# Calculated mean nearest-neighbour distance, ionisation energy and surface energy of films that contain zinc

We calculated the mean nearest-neighbour distance, ionisation energy and surface energy of 11 films that contain zinc with PBE+D3 in SIESTA 5.4.2. The results are collected in the table.

| crystal | crystal structure | film | mean nearest-neighbour distance (Å) | ionisation energy (eV) | surface energy (J/m²) |
|---|---|---|---|---|---|
| ZnHg2Te3(010) | Imm2 | 6.9 Å | 2.729 | 4.9 | 0.4 |
| MgZnTe2(11-20) | P3m1 | 8.8 Å | 2.684 | 5.6 | 0.4 |
| Mg2Zn3Te5(010) | R3m | 4.4 Å | 2.673 | 5.6 | 0.4 |
| ZnTe(11-20) | wurtzite | 8.7 Å | 2.634 | 5.3 | 0.4 |
| NaZnP(100) | P4/nmm | 6.0 Å | 2.569 | 3.6 | 1.0 |
| ZnCdTeSe(11-20) | R3m | 6.4 Å | 2.563 | 5.4 | 0.5 |
| MgZn3CdSe5(11-20) | R3m | 6.1 Å | 2.483 | 5.7 | 0.6 |
| MgZnSe2(11-20) | R3m | 8.3 Å | 2.479 | 5.9 | 0.6 |
| ZnSe(110) | zinc blende | 11.9 Å | 2.452 | 5.8 | 0.6 |
| ZnSnO3(0001) | R-3 | 9.5 Å | 2.009 | 6.9 | 0.9 |
| ZnO(10-10) | wurtzite | 11.2 Å | 1.948 | 5.9 | 1.4 |

- Among these crystals, the ionisation energy is highest for ZnSnO3(0001), at 6.9 eV, and lowest for NaZnP(100), at 3.6 eV.
- In general, the ionisation energy is lower where the mean nearest-neighbour distance is larger.
- MgZnTe2(11-20) and NaZnP(100) run against this tendency. The mean nearest-neighbour distance is 2.684 Å for MgZnTe2(11-20) and 2.569 Å for NaZnP(100), but the ionisation energy of MgZnTe2(11-20), 5.6 eV, is higher than that of NaZnP(100), 3.6 eV.
- A similar mean nearest-neighbour distance does not imply a similar ionisation energy: NaZnP(100) and ZnCdTeSe(11-20) have 2.569 Å and 2.563 Å in the first, but 3.6 eV and 5.4 eV in the second.